Here are 18 point defects in crystals that contain tellurium with their distance to the site's neighbours and change in volume per atom. These values come from PET-MAD-S 1.6 calculations run in UPET 0.3.1.

| crystal | crystal structure | defect | mean distance to neighbours (Å) | change in volume (%) |
|---|---|---|---|---|
| ScTe | NiAs type | 25% S, +1% biaxial strain in the (0001) plane | 2.7733 | -4.2 |
| FeTe2 | Pnnm | S-doped, cell of 24 atoms | 2.4106 | -2.1 |
| SnPbTeS | R3m | As-doped, cell of 28 atoms | 3.0090 | -1.4 |
| SnPb5Te4S2 | Pm | Na-doped, cell of 24 atoms | 3.2046 | -1.0 |
| PdTeSe | P3m1 | 11.1% P | 2.4417 | -1.0 |
| GaAuTe2 | P3m1 | 11.1% Zn | 2.7174 | -0.8 |
| Te | P4/mmm | 6.25% Se | 3.1801 | -0.3 |
| LuTe | NiAs type | 25% I | 3.2463 | -0.2 |
| ZnCdTe2 | P3m1 | Sb-doped, cell of 36 atoms | 2.7219 | -0.2 |
| CdHgTeSe | Pmm2 | 12.5% Sb | 2.7288 | -0.1 |
| In4Te3 | R-3m | As-doped, cell of 28 atoms | 3.0217 | 0.0 |
| Cd2Pb3Te5 | C2/m | 16.7% In | 3.1202 | 0.4 |
| ZnCu2SiTe4 | I-42m | Bi-doped, cell of 32 atoms | 2.6344 | 0.5 |
| Rb2TeBr6 | Fm-3m | Cs-doped, cell of 36 atoms | 3.8834 | 0.6 |
| Bi2TeO2 | I4/mmm | Pb-doped, cell of 25 atoms | 2.5240 | 1.0 |
| ReMoTe2S2 | Imm2 | Bi-doped, cell of 24 atoms | 2.9094 | 1.2 |
| Sn4TeSe2S5 | Cm | As-doped, cell of 24 atoms | 2.7887 | 1.6 |
| PdTe2 | CdI2 type | 11.1% Mo, −1% biaxial strain in the (0001) plane | 2.7261 | 2.5 |

Sorting by change in volume per atom doesn't put the distance to the site's neighbours values in any recognisable order for this table. If you sort by distance to the site's neighbours, Cs-doped Rb2TeBr6 comes out on top with 3.8834 Å and S-doped FeTe2 at the bottom with 2.4106 Å.